The following table contains the density, volume per atom and formation energy of 17 crystals of space group P4/mmm that contain oxygen. None of the values are measured. They were obtained from calculations with LDA in SIESTA. The column for mean atomic mass comes from the chemical formula alone and not from the calculations.

| crystal | density (g/cm³) | mean atomic mass (u) | volume per atom (Å³) | formation energy (eV/atom) |
|---|---|---|---|---|
| NaAgO | 5.6 | 49 | 14.467 | -0.93 |
| InSb2BrO4 | 6.8 | 63 | 15.328 | -1.63 |
| BaPdO2 | 7.6 | 69 | 15.124 | -1.99 |
| SrPdO2 | 7.0 | 57 | 13.427 | -2.05 |
| Sr2MgPdO4 | 4.6 | 46 | 16.682 | -2.08 |
| SrSn2PbO6 | 7.8 | 63 | 13.314 | -2.18 |
| Ba2Ca2Zn3HgO8 | 6.4 | 55 | 14.245 | -2.30 |
| W2MoO9 | 6.2 | 51 | 13.460 | -2.49 |
| Ba2GeSnO6 | 7.2 | 56 | 12.921 | -2.55 |
| Zr2SnPbO6 | 7.2 | 60 | 13.881 | -2.80 |
| Ca2NbFeO6 | 4.8 | 32 | 11.254 | -2.95 |
| Ba2TaAsO6 | 7.6 | 63 | 13.645 | -2.97 |
| Ba2TaPO6 | 7.4 | 58 | 13.062 | -2.98 |
| SrHfTi2O6 | 6.9 | 46 | 11.064 | -3.27 |
| BaNaZr2O6 | 5.2 | 44 | 14.087 | -3.34 |
| BaHfAl2O6 | 7.7 | 47 | 10.066 | -3.42 |
| Ba2TiNbO6 | 6.6 | 51 | 12.825 | -3.56 |

Crystals with a higher mean atomic mass tend to have a higher density as well, although the relation is not strict. Not every pair follows this rule. With 63 u against 47 u, InSb2BrO4 has a higher mean atomic mass than BaHfAl2O6, but its density is lower: 6.8 g/cm³ compared with 7.7 g/cm³. The lower density of InSb2BrO4 compared with BaHfAl2O6 comes from the space its atoms occupy. The volume per atom is 15.328 Å³ for InSb2BrO4 and 10.066 Å³ for BaHfAl2O6, which outweighs the heavier atoms of InSb2BrO4. Of all the entries, Sr2MgPdO4 shows the lowest density and SrSn2PbO6 the highest, with values of 4.6 g/cm³ and 7.8 g/cm³ respectively. Averaged over the 3 crystals that contain tin, the density is 7.4 g/cm³. For the remaining crystals the mean is 6.5 g/cm³.